Calculated values, SCAN in GPAW 26.7.0: minimum direct gap, mean nearest-neighbour distance and density for 17 crystals that contain carbon, one row per crystal.

| crystal | minimum direct gap (eV) | mean nearest-neighbour distance (Å) | density (g/cm³) |
|---|---|---|---|
| B2TeC (I-42d) | 0.516 | 1.8463 | 5.887 |
| HfC (zinc blende) | 0.555 | 2.1678 | 10.084 |
| TiC (zinc blende) | 0.684 | 2.0402 | 3.802 |
| ZrC (zinc blende) | 0.753 | 2.1957 | 5.260 |
| SnC (zinc blende) | 0.934 | 2.1821 | 6.785 |
| SnC (wurtzite) | 1.120 | 2.1778 | 6.801 |
| Cs2PtC2 (P-3m1) | 1.376 | 2.2246 | 5.575 |
| HfSiC2 (R3m) | 1.582 | 1.9653 | 7.337 |
| GeSiC2 (R3m) | 2.375 | 1.7704 | 4.460 |
| CaC2 (I4/mmm) | 2.717 | 1.6900 | 2.239 |
| GeC (P6_3mc) | 3.439 | 1.9788 | 5.877 |
| KAsCO (R3m) | 3.526 | 1.7473 | 2.190 |
| GeC (zinc blende) | 3.665 | 1.9816 | 5.866 |
| SiC (P6_3mc) | 3.779 | 1.8860 | 3.212 |
| SiC (wurtzite) | 4.466 | 1.8846 | 3.210 |
| SiC (zinc blende) | 5.053 | 1.8884 | 3.211 |
| KCNO (R3m) | 5.092 | 1.5884 | 1.742 |

The minimum direct gap runs from 0.516 eV for B2TeC up to 5.092 eV for KCNO. Crystals with a larger minimum direct gap mostly have a lower density, though not in every case. Compare HfSiC2 and TiC. The minimum direct gap of HfSiC2 is larger (1.582 eV against 0.684 eV), and still its density is higher (7.337 g/cm³ against 3.802 g/cm³). There is one more case of this kind. Although the minimum direct gap of GeC (P6_3mc) (3.439 eV) is larger than that of ZrC (0.753 eV), the density of GeC (P6_3mc) is higher, 5.877 g/cm³ compared with 5.260 g/cm³ for ZrC. Down the group (TiC 0.684 eV, ZrC 0.753 eV, HfC 0.555 eV) the minimum direct gap does not change monotonically.